# Density of states near the Fermi level and work function of films that contain indium

VASP calculations with PBEsol supplied the density of states near the Fermi level and work function of the 8 films that contain indium tabulated below. All structures were first relaxed with PBE.

```
crystal          crystal structure                     film  DOS within 0.2 eV of the Fermi level (states/eV per atom)  work function (eV)
InTl(11-20)                   R-3m                   10.4 Å                                                       0.64               3.670
TiIn(11-20)                WC type                    9.3 Å                                                       1.27               3.819
InSn2(100)                    P2_1                    8.9 Å                                                       0.41               3.927
In3Bi2(0001)                     –  14 Å, Bi at the surface                                                       0.61               4.001
InAg2(001)                       –   7 Å, Ag at the surface                                                       0.31               4.064
InAuPdSn(11-20)                  –   8 Å, In at the surface                                                       0.54               4.275
Li2InPt3(11-20)                  –   8 Å, In at the surface                                                       0.49               4.361
TiInAs2(11-20)                P3m1                    4.2 Å                                                       0.75               4.867
```

TiIn(11-20) shows the highest density of states near the Fermi level in the table (1.27 states/eV per atom), while InAg2(001) shows the lowest (0.31 states/eV per atom). Across these crystals, densities of states near the Fermi level and work functions vary without evident connection.